# Current results on distance to the site's neighbours, substitution energy, density of states near the Fermi level and change in volume per atom for point defects in crystals that contain phosphorus

Below are the distance to the site's neighbours, substitution energy, density of states near the Fermi level and change in volume per atom for 13 point defects in crystals that contain phosphorus. I obtained every value from PBEsol calculations run in the unnamed code.

\begin{tabular}{lrrrrrr}
\hline
crystal & crystal structure & defect & mean distance to neighbours (Å) & substitution energy (eV) & DOS within 0.4 eV of the Fermi level (states/eV per atom) & change in volume (\%) \\
\hline
MoP2 & Cmc2\_1 & Br-doped, cell of 36 atoms & 2.399 & 2.293 & 0.2 & 1.3 \\
Nb4As3P & Cm & Sb-doped, cell of 48 atoms & 2.683 & 2.313 & 0.3 & 1.3 \\
MgPt5P & P4/mmm & Cl-doped, cell of 28 atoms & 2.501 & 4.579 & 0.4 & 1.2 \\
BaZn2P2 & I4/mmm & As-doped, cell of 25 atoms & 2.536 & 0.114 & 0.1 & 0.9 \\
AlP & NiAs type & Ge-doped, cell of 48 atoms & 2.590 & 1.616 & 0.2 & 0.8 \\
WP2 & C2/m & As-doped, cell of 36 atoms & 2.668 & 0.632 & 0.3 & 0.6 \\
FeP & Pnma & Se-doped, +4.5\% biaxial strain in the (001) plane, cell of 32 atoms & 2.368 & 1.156 & 0.6 & 0.5 \\
SrPt3P & P4/nmm & Al-doped, cell of 30 atoms & 2.523 & 0.053 & 0.4 & 0.2 \\
MoP & WC type & Fe-doped, cell of 36 atoms & 2.375 & 1.114 & 0.4 & -0.8 \\
CuPSe & Pnma & Ni-doped, cell of 24 atoms & 2.237 & 0.014 & 0.3 & -0.9 \\
Hf3P2 & Pnma & W-doped, cell of 40 atoms & 2.615 & 1.993 & 0.5 & -1.0 \\
Pd5SnP & P4/mmm & Ge-doped, cell of 28 atoms & 2.784 & 0.620 & 0.4 & -1.0 \\
CsMn2P2 & I4/mmm & Ba-doped, cell of 25 atoms & 3.733 & -1.078 & 0.7 & -3.8 \\
\hline
\end{tabular}

Cl-doped MgPt5P comes out with the highest substitution energy in the table, 4.579 eV, while the lowest substitution energy, -1.078 eV, belongs to Ba-doped CsMn2P2. As far as I can see, the change in volume per atom tends to follow the substitution energy: where the substitution energy is higher, the change in volume per atom is usually larger too. The trend fails for W-doped Hf3P2 and As-doped BaZn2P2. W-doped Hf3P2 leads in substitution energy, 1.993 eV to 0.114 eV, and yet its change in volume per atom of -1.0 % is smaller than the 0.9 % of As-doped BaZn2P2. Each defect here is neutral, and its energy assumes that atoms are exchanged with the pure elements.